**Computed density of states near the Fermi level, maximum shift of a host atom, defect formation energy and outward shift of the neighbours for a set of niobium vacancies in crystals that contain nitrogen**

For 8 niobium vacancies in crystals that contain nitrogen I computed the density of states near the Fermi level, maximum shift of a host atom, defect formation energy and outward shift of the neighbours with PBE in the unnamed plane-wave code. The table gives the results.

| crystal | crystal structure | defect | DOS within 0.4 eV of the Fermi level (states/eV per atom) | max. shift of a host atom (Å) | defect formation energy (eV) | mean outward shift of neighbours (Å) |
|---|---|---|---|---|---|---|
| Nb2CN | Pmm2 | Nb vacancy (next to 4 C and 2 N), cell of 31 atoms | 0.46 | 0.19 | 4.30 | 0.156 |
| HfNbN2 | Pmma | Nb vacancy, cell of 31 atoms | 0.39 | 0.13 | 1.50 | 0.104 |
| TiNb3N4 | P-6m2 | Nb vacancy (site 2 of 2), cell of 31 atoms | 0.38 | 0.22 | 3.43 | 0.099 |
| Hf2Nb3WN6 | P3m1 | Nb vacancy (site 2 of 3), cell of 47 atoms | 0.36 | 0.09 | 1.13 | 0.064 |
| NbN | NiAs type | Nb vacancy, cell of 35 atoms | 0.27 | 0.11 | -0.30 | 0.093 |
| Ta3Nb2VN6 | P3 | Nb vacancy (6-fold site), cell of 35 atoms | 0.25 | 0.15 | 4.34 | 0.054 |
| NbAlN2 | P-3m1 | Nb vacancy, +2.4% biaxial strain in the (0001) plane, cell of 35 atoms | 0.23 | 0.62 | 1.49 | 0.030 |
| Ta2NbN3 | P-6 | Nb vacancy, cell of 35 atoms | 0.20 | 0.09 | 3.75 | 0.060 |

- Broadly, the density of states near the Fermi level rises with the outward shift of the neighbours across the table, though not in every case.
- The Nb vacancy in NbN and the Nb vacancy in Hf2Nb3WN6 go against this. The Nb vacancy in NbN has the larger outward shift of the neighbours of the two (0.093 Å against 0.064 Å), but its density of states near the Fermi level of 0.27 states/eV per atom is lower than the 0.36 states/eV per atom of the Nb vacancy in Hf2Nb3WN6.
- The Nb vacancy in Nb2CN has the largest outward shift of the neighbours in the table (0.156 Å), and the Nb vacancy in NbAlN2 has the smallest outward shift of the neighbours (0.030 Å).